We calculated the density, density of states near the Fermi level and mean nearest-neighbour distance of 13 crystals that contain gold. The method was PBE, and the program was VASP.

| crystal | density (g/cm³) | DOS within 0.2 eV of the Fermi level (states/eV per atom) | mean nearest-neighbour distance (Å) |
|---|---|---|---|
| V2CuAuS4 (P-6m2) | 6.10 | 0.487 | 2.2879 |
| Li2Au2Sn2Sb3As (Fmm2) | 6.75 | 0.195 | 2.7073 |
| GaAuH2O4 (Pm) | 7.36 | 0.317 | 1.3951 |
| Cd4CuAuSn4 (C2) | 8.07 | 0.458 | 2.7660 |
| InAuSn2 (P-3m1) | 8.26 | 0.373 | 2.9278 |
| Cu3AuSn4 (P-3m1) | 8.77 | 0.350 | 2.6546 |
| MnAuSn (half-Heusler) | 9.52 | 0.285 | 2.7587 |
| ZnAg2Au (Pmm2) | 11.62 | 0.272 | 2.8476 |
| AgAu (NiAs type) | 11.78 | 0.287 | 2.7781 |
| AgAu2Sb (P-6m2) | 12.76 | 0.325 | 2.9357 |
| Au2Sb (P4/nmm) | 13.35 | 0.443 | 2.8528 |
| AgAu2 (Cmcm) | 15.54 | 0.292 | 2.9227 |
| CdAu4 (R-3m) | 16.17 | 0.301 | 2.9379 |

Of all crystals here, CdAu4 has the highest density. Its value is 16.17 g/cm³. The lowest density belongs to V2CuAuS4, with 6.10 g/cm³. The density and the mean nearest-neighbour distance tend to rise together. A higher density usually comes with a larger mean nearest-neighbour distance.

Compare AgAu and InAuSn2: density 11.78 g/cm³ and 8.26 g/cm³, mean nearest-neighbour distance 2.7781 Å and 2.9278 Å. Here the crystal with the higher density has the smaller mean nearest-neighbour distance, against the trend. Cu3AuSn4 and Cd4CuAuSn4 also break the trend. The density of Cu3AuSn4 is higher, at 8.77 g/cm³ against 8.07 g/cm³. But the mean nearest-neighbour distance of Cu3AuSn4 is smaller, at 2.6546 Å against 2.7660 Å. The density averages 7.65 g/cm³ over the 3 crystals that contain copper. Over the other crystals it averages 11.31 g/cm³.

Volumes from PBE are usually slightly too large. The densities are then slightly too low.